This entry holds the c-axis product of resistivity and mean free path, mean nearest-neighbour distance and Drude plasma energy of 16 crystals that contain magnesium, as calculated with r2SCAN in the unnamed plane-wave code. The mean atomic mass is fixed by the formula and is not an output of the calculations.

```
crystal   structure  c-axis product of resistivity and mean free path (×10⁻¹⁶ Ω m²)  mean atomic mass (u)  mean nearest-neighbour distance (Å)  Drude plasma energy (eV)
Y3Mg2Sn       P-3m1                                                          20.746                 72.34                               3.1877                      2.47
BaMgIn3       I-4m2                                                          40.519                101.22                               3.0776                      3.97
LiMg         P4/mmm                                                           9.624                 15.62                               2.9707                      7.27
BaMgAl3       I-4m2                                                          33.007                 48.52                               2.9096                      3.85
BaMgGa3       I-4m2                                                          26.141                 74.16                               2.8450                      4.08
LaMg2Ge2      P-3m1                                                          16.310                 66.56                               2.8152                      4.21
BaMgSi3       I-4m2                                                          23.513                 49.18                               2.8122                      4.31
MgPt2W       P4/mmm                                                          11.614                149.58                               2.7693                      6.00
MgAuSn       P6_3mc                                                          15.560                113.33                               2.7491                      6.09
MgAu         P4/nmm                                                          11.216                110.64                               2.7416                      7.74
LiMg2P2      I4/mmm                                                          17.501                 23.50                               2.7116                      3.15
MgZn2Cu      P4/mmm                                                           9.824                 54.65                               2.6137                      8.02
MgCu2        P6/mmm                                                           7.303                 50.47                               2.5346                      8.74
Mg2Ni3P        R-3m                                                           6.008                 42.61                               2.4113                      5.01
Mg2Ni3B        R-3m                                                           7.664                 39.25                               2.3146                      4.06
Mg2Ni3N        R-3m                                                           8.252                 39.78                               2.3068                      4.34
```

Of all entries, BaMgIn3 shows the largest c-axis product of resistivity and mean free path (40.519 ×10⁻¹⁶ Ω m²) and Mg2Ni3P the smallest (6.008 ×10⁻¹⁶ Ω m²). Broadly, a larger mean nearest-neighbour distance comes with a larger c-axis product of resistivity and mean free path in this table, although the pattern is not strict. The tendency does not hold for LiMg and LiMg2P2. Although LiMg has the larger mean nearest-neighbour distance, 2.9707 Å compared with 2.7116 Å, its c-axis product of resistivity and mean free path of 9.624 ×10⁻¹⁶ Ω m² is smaller than the 17.501 ×10⁻¹⁶ Ω m² of LiMg2P2. A further exception is Y3Mg2Sn compared with BaMgAl3. Although Y3Mg2Sn has a larger mean nearest-neighbour distance (3.1877 Å versus 2.9096 Å), its c-axis product of resistivity and mean free path of 20.746 ×10⁻¹⁶ Ω m² is smaller than the 33.007 ×10⁻¹⁶ Ω m² found for BaMgAl3. Taking the 4 crystals that contain barium separately, their mean c-axis product of resistivity and mean free path comes to 30.795 ×10⁻¹⁶ Ω m², while the others average 11.802 ×10⁻¹⁶ Ω m².